### Crystals of space group C2/m: minimum direct gap and Poisson's ratio from calculation

This table gathers minimum direct gap and Poisson's ratio for 8 crystals of space group C2/m. All of them came from PBE calculations run in VASP. These results did not reveal which crystals could be made in practice. Some of them existed only on paper.

```
crystal    minimum direct gap (eV)  Poisson's ratio
Na3Li2Cl5                      5.3           0.2560
Mg4ZnO5                        3.7           0.2244
Sr2ScTaO6                      3.4           0.2811
Mg4ZnS5                        2.1           0.2358
ScAlCu2O4                      2.0           0.3267
Sc2AlInN4                      1.8           0.2474
Mg4ZnSe5                       1.2           0.2396
Si                             0.5           0.2267
```

There was no obvious pattern connecting the Poisson's ratio to the minimum direct gap in this set. For the 3 crystals that contain scandium, the average Poisson's ratio was 0.2851. The remaining crystals averaged 0.2365.